### Computed distance to the site's neighbours, maximum gap near the Fermi level and change in volume per atom for point defects in crystals that contain arsenic

For this sheet I ran PBEsol calculations in GPAW 26.7.0 on 10 point defects in crystals that contain arsenic. The table gives the resulting distance to the site's neighbours, maximum gap near the Fermi level and change in volume per atom.

```
crystal,crystal structure,defect,mean distance to neighbours (Å),max. gap near the Fermi level (eV),change in volume (%)
CdAs2,I4_122,"Sb-doped, cell of 24 atoms",2.7282,0.23,1.37
Al3As2P,P3m1,8.33% Sn,2.5994,1.05,1.59
Ga3AlAs4,Cm,12.5% Se,2.5580,0.50,1.30
Al4GaSb2As3,Imm2,"Si-doped, cell of 30 atoms",2.4844,0.54,0.01
GaAlAs2,Cm,"Ge-doped, cell of 24 atoms",2.4554,0.59,0.35
GaAs,I-4m2,"S-doped, −3% biaxial strain in the (001) plane, cell of 32 atoms",2.4437,0.34,0.50
AlGa2As3,P3m1,"Si-doped, cell of 36 atoms",2.4248,0.52,0.39
Al4AsP3,Pm,4.17% Ge,2.4180,1.31,-0.06
Al2AsP,R3m,"Zn-doped, −1% biaxial strain in the (0001) plane, cell of 28 atoms",2.3975,1.06,0.44
CsCdAs3O6,R3,8.33% F,1.8137,1.73,8.46
```

The distance to the site's neighbours is largest for Sb-doped CdAs2, with 2.7282 Å, and smallest for CsCdAs3O6 with 8.33% F, with 1.8137 Å. In most cases, the crystal with the larger maximum gap near the Fermi level has the smaller distance to the site's neighbours. Not every pair follows this. For Al3As2P with 8.33% Sn the maximum gap near the Fermi level is 1.05 eV and for S-doped GaAs it is 0.34 eV, so Al3As2P with 8.33% Sn has the larger maximum gap near the Fermi level, yet the distance to the site's neighbours of Al3As2P with 8.33% Sn, 2.5994 Å, is larger than that of S-doped GaAs, 2.4437 Å.